Young's modulus, longitudinal speed of sound, Poisson's ratio and Debye temperature for crystals of two elements

11 crystals of two elements, Young's modulus, longitudinal speed of sound, Poisson's ratio and Debye temperature. All values calculated with PET-OMat-S in UPET 0.3.1.

```
crystal	Young's modulus (GPa)	longitudinal speed of sound (km/s)	Poisson's ratio	elastic Debye temperature (K)
NbSi2 (P6_222)	297.53	7.75	0.2102	629.3
Al3Mo5 (I4/mcm)	237.69	6.39	0.2859	466.7
Nb3Si (Pm-3n)	156.67	5.76	0.3492	361.8
Cr5W3 (Cmm2)	318.10	5.70	0.2779	440.1
Al7Ag (R-3m)	72.55	5.47	0.3395	353.9
FeRu (Fd-3m)	243.33	5.21	0.2114	442.5
MnNi2 (I4/mmm)	159.49	5.11	0.2982	401.8
Co2Rh (C2/m)	212.10	4.75	0.1739	426.8
ZnSe (P4_2/mnm)	51.76	4.01	0.3328	229.7
GaAs (NiAs type)	33.04	3.83	0.4255	172.7
LaTl3 (Cu3Au type)	49.01	2.54	0.3114	143.2
```

Debye temperature and Young's modulus tend to rise together: where Debye temperature is higher, Young's modulus is mostly higher. Al3Mo5 and Cr5W3 depart from this. The Debye temperature of Al3Mo5 is higher (466.7 K against 440.1 K), but its Young's modulus is lower (237.69 GPa against 318.10 GPa). Young's modulus: maximum 318.10 GPa (Cr5W3), minimum 33.04 GPa (GaAs).